**Calculated formation energy, density and mean nearest-neighbour distance of crystals that contain antimony**

This table collects calculated formation energy, density and mean nearest-neighbour distance for 10 crystals that contain antimony, obtained with PET-MAD-S 1.6 in UPET 0.3.1.

```
crystal             formation energy (eV/atom)  density (g/cm³)  mean nearest-neighbour distance (Å)
TaSbC2 (P3m1)                            0.519            7.962                                 2.13
Al8Sb4AsP3 (I-4m2)                      -0.414            3.605                                 2.48
Au4Pb2SbAs3 (Cm)                         0.045            9.771                                 2.55
Al5Sb3As2 (I-4m2)                       -0.375            4.033                                 2.58
Mg3Sb2P4 (P-43m)                        -0.173            3.246                                 2.63
In2SbN (P4/mmm)                          0.754            7.134                                 2.74
Zr2AlSb (Pmn2_1)                        -0.653            6.488                                 2.81
NaLuRhSb (P-43m)                        -0.528            8.449                                 2.85
Ca2SbCl (P3m1)                          -1.717            2.887                                 2.89
K4Sb3 (Cmcm)                            -0.585            3.091                                 3.27
```

The largest mean nearest-neighbour distance in the table belongs to K4Sb3 (3.27 Å), the smallest to TaSbC2 (2.13 Å). As a tendency, mean nearest-neighbour distance and formation energy move in opposite directions across these crystals. The tendency does not hold for In2SbN and Al8Sb4AsP3. With 2.74 Å against 2.48 Å, In2SbN leads in mean nearest-neighbour distance, while its formation energy of 0.754 eV/atom is higher than the -0.414 eV/atom of Al8Sb4AsP3. With 2.85 Å and 2.89 Å, the mean nearest-neighbour distance of NaLuRhSb and Ca2SbCl is almost equal. Their formation energy differs clearly, -0.528 eV/atom for NaLuRhSb and -1.717 eV/atom for Ca2SbCl.